Change in volume per atom and density of states near the Fermi level in a set of point defects in crystals that contain carbon

The table gives the change in volume per atom and density of states near the Fermi level of 6 point defects in crystals that contain carbon, all of which I computed at the r2SCAN level using VASP 6.6.1.

```
crystal,crystal structure,defect,change in volume (%),DOS within 0.4 eV of the Fermi level (states/eV per atom)
WMo3C4,P6_3/mmc,"Cl-doped, cell of 32 atoms",2.6,0.3
YNi2B2C,I4/mmm,25% Cu,1.8,0.4
Ta4NbC5,R-3m,6.67% B,0.5,0.3
HfTa2C3,I4/mmm,20% Zr,0.3,0.3
Hf4CN3,R-3m,"O-doped, cell of 32 atoms",0.2,0.2
Si3C,Pmn2_1,"N-doped, cell of 32 atoms",-0.3,0.1
```

A larger change in volume per atom mostly goes along with a higher density of states near the Fermi level in this set. An exception: Cl-doped WMo3C4 has a larger change in volume per atom than YNi2B2C with 25% Cu (2.6 % against 1.8 %), yet its density of states near the Fermi level of 0.3 states/eV per atom is lower than the 0.4 states/eV per atom of YNi2B2C with 25% Cu. At the upper end of the density of states near the Fermi level values lies YNi2B2C with 25% Cu with 0.4 states/eV per atom. At the lower end lies N-doped Si3C with 0.1 states/eV per atom.